# Density of states near the Fermi level, elastic constant C11, mean nearest-neighbour distance and Young's modulus computed for crystals of three elements

Below are density of states near the Fermi level, elastic constant C11, mean nearest-neighbour distance and Young's modulus of 12 crystals of three elements. All values were calculated with r2SCAN using the unnamed code.

\begin{tabular}{lrrrr}
\hline
crystal & DOS within 0.2 eV of the Fermi level (states/eV per atom) & C11 (GPa) & mean nearest-neighbour distance (Å) & Young's modulus (GPa) \\
\hline
VWGe (I4mm) & 0.88 & 307 & 2.66 & 214 \\
Ta3GaRu2 (P4/mmm) & 0.56 & 417 & 2.74 & 209 \\
Nb3CN2 (I4/mmm) & 0.46 & 536 & 2.16 & 421 \\
TiMoGe2 (P4mm) & 0.45 & 254 & 2.67 & 224 \\
ThPd2Ge2 (I4/mmm) & 0.42 & 193 & 2.65 & 131 \\
NbSi3N4 (Pm-3m) & 0.41 & 339 & 2.16 & 198 \\
TaNbN (P3m1) & 0.41 & 436 & 2.17 & 304 \\
ZrNbC2 (P-3m1) & 0.32 & 525 & 2.32 & 479 \\
Al2CuRh (P4/mmm) & 0.28 & 238 & 2.57 & 204 \\
Ta2NbC3 (I4/mmm) & 0.27 & 639 & 2.21 & 574 \\
Zr3TaC4 (Pm-3m) & 0.19 & 538 & 2.32 & 469 \\
LiMgSb (P4/nmm) & 0.13 & 88 & 2.82 & 70 \\
\hline
\end{tabular}

- Where the elastic constant C11 is higher, the Young's modulus is usually higher too.
- The trend breaks for Ta3GaRu2 and TiMoGe2. Although the elastic constant C11 of Ta3GaRu2 is higher, at 417 GPa against 254 GPa, its Young's modulus of 209 GPa is lower than the 224 GPa of TiMoGe2.
- The 4 crystals that contain carbon have a mean elastic constant C11 of 560 GPa, the others one of 284 GPa.